## Calculated densities of states near the Fermi level of crystals that contain sulfur

Given: the densities of states near the Fermi level of 13 crystals that contain sulfur, as calculated with rSCAN in Quantum ESPRESSO. Structures: relaxed with r2SCAN before the calculations reported here. The mean atomic mass is not a calculated result. It follows from the formula.

```
crystal,structure,DOS within 0.2 eV of the Fermi level (states/eV per atom),mean atomic mass (u)
KS,rock salt,3.62,35.6
KS,P6_3/mmc,3.34,35.6
NbS,zinc blende,1.21,62.5
NbS,rock salt,0.91,62.5
PtS,zinc blende,0.87,113.6
PtS,wurtzite,0.75,113.6
NiS,NiAs type,0.63,45.4
NbS,WC type,0.61,62.5
NbS,I4_1md,0.54,62.5
YS,zinc blende,0.50,60.5
YS,rock salt,0.44,60.5
CsNbS3,cubic perovskite,0.37,64.4
TiMoS3,P2_1/m,0.36,48.0
```

The density of states near the Fermi level gives no clear guide to the mean atomic mass here. The highest density of states near the Fermi level belongs to KS (rock salt), at 3.62 states/eV per atom, and the lowest density of states near the Fermi level to TiMoS3, at 0.36 states/eV per atom.